Crystals that contain hafnium and their calculated volume per atom and density

The following table reports calculated values of the volume per atom and density for 6 crystals that contain hafnium, obtained at the HISS+SOC level in the unnamed plane-wave code.

| crystal | structure | volume per atom (Å³) | density (g/cm³) |
|---|---|---|---|
| HfNiSi2 | Pmn2_1 | 13.8 | 8.841 |
| HfTi2WSi4 | Pm | 14.7 | 8.056 |
| HfSn3O8 | Cmmm | 12.0 | 7.668 |
| HfTi2MoSi4 | Pm | 14.7 | 6.798 |
| ZrHfTi2Si4 | Pm | 15.7 | 6.305 |
| HfTi2NiSi4 | Pm | 15.0 | 6.147 |

In most of these crystals a larger volume per atom is matched by a lower density, although this holds as a tendency rather than a rule. One departure from the trend concerns HfNiSi2 and HfSn3O8. Although the volume per atom of HfNiSi2 is larger, at 13.8 Å³ compared with 12.0 Å³, its density is higher, 8.841 g/cm³ against 7.668 g/cm³. The higher density of HfNiSi2 compared with HfSn3O8, despite its larger volume per atom, follows from its heavier atoms, whose mean mass is 73.34 u against 55.22 u. Of the crystals in the table, ZrHfTi2Si4 has the largest volume per atom, at 15.7 Å³, while HfSn3O8 has the smallest, at 12.0 Å³.